We report the calculated work function, surface energy, mean nearest-neighbour distance and density of states near the Fermi level of 9 films with (110) faces. All values come from PBE runs in CP2K.

```
crystal       crystal structure    film  work function (eV)  surface energy (J/m²)  mean nearest-neighbour distance (Å)  DOS within 0.2 eV of the Fermi level (states/eV per atom)
Hf2NiRu(110)            Heusler   4.5 Å                 3.8                   1.71                                 2.59                                                      0.757
Mo(110)                     bcc  11.1 Å                 3.9                   2.89                                 2.67                                                      0.817
LiPd(110)             CsCl type   6.2 Å                 4.0                   1.05                                 2.55                                                      0.400
TiAl(110)                P4/mmm  14.0 Å                 4.2                   1.66                                 2.80                                                      0.990
Sn(110)                I4_1/amd  10.5 Å                 4.2                   0.45                                 3.03                                                      0.560
Ru(110)                     fcc   9.3 Å                 4.4                   2.87                                 2.59                                                      1.400
Nb(110)                     bcc   4.7 Å                 4.5                   2.08                                 2.70                                                      1.380
TiV2W(110)              Heusler   8.7 Å                 4.6                   2.34                                 2.57                                                      1.666
W(110)                      bcc  11.2 Å                 4.8                   3.36                                 2.70                                                      0.698
```

The mean nearest-neighbour distance spans from 2.55 Å for LiPd(110) to 3.03 Å for Sn(110). Across these crystals, the work function does not follow the mean nearest-neighbour distance in any evident way.